Calculated data: formation energy, maximum zone-centre phonon frequency without LO shift and minimum optical phonon frequency of 10 crystals that contain bismuth. Method: r2SCAN+rVV10. Program: unnamed code.

```
crystal      structure  formation energy (eV/atom)  max. phonon at Γ, no LO shift (cm⁻¹)  min. optical phonon at Γ (cm⁻¹)
LaBiS2O         P4/nmm                     -2.0272                                 504.6                              -79
NiCu2Bi        Heusler                      0.3682                                 162.1                               80
GeBi2Se4           R3m                     -0.3296                                 203.8                               34
Bi5Sb3             R3m                     -0.0024                                 133.8                               31
GeBi2Te4           R3m                     -0.1828                                 177.7                               32
BiSb3Te2Se4         Cm                     -0.2642                                 187.7                               39
Ba2TaBiO6          R-3                     -2.8367                                 784.0                               24
Sc3BiTe2Se4         Cm                     -1.4225                                 274.6                               47
GeBi4Te7         P-3m1                     -0.2249                                 152.1                               12
LaBiI2O2          P4mm                     -2.2154                                 452.9                               24
```

The formation energy mostly runs against the maximum zone-centre phonon frequency without LO shift. A higher maximum zone-centre phonon frequency without LO shift tends to mean a lower formation energy. LaBiS2O goes against this: its maximum zone-centre phonon frequency without LO shift is higher than that of LaBiI2O2 (504.6 cm⁻¹ against 452.9 cm⁻¹), yet its formation energy is higher (-2.0272 eV/atom against -2.2154 eV/atom). Formation energy ranges from -2.8367 eV/atom for Ba2TaBiO6 to 0.3682 eV/atom for NiCu2Bi. A negative value in this table stands for an imaginary phonon frequency. It means the structure is not stable in this form.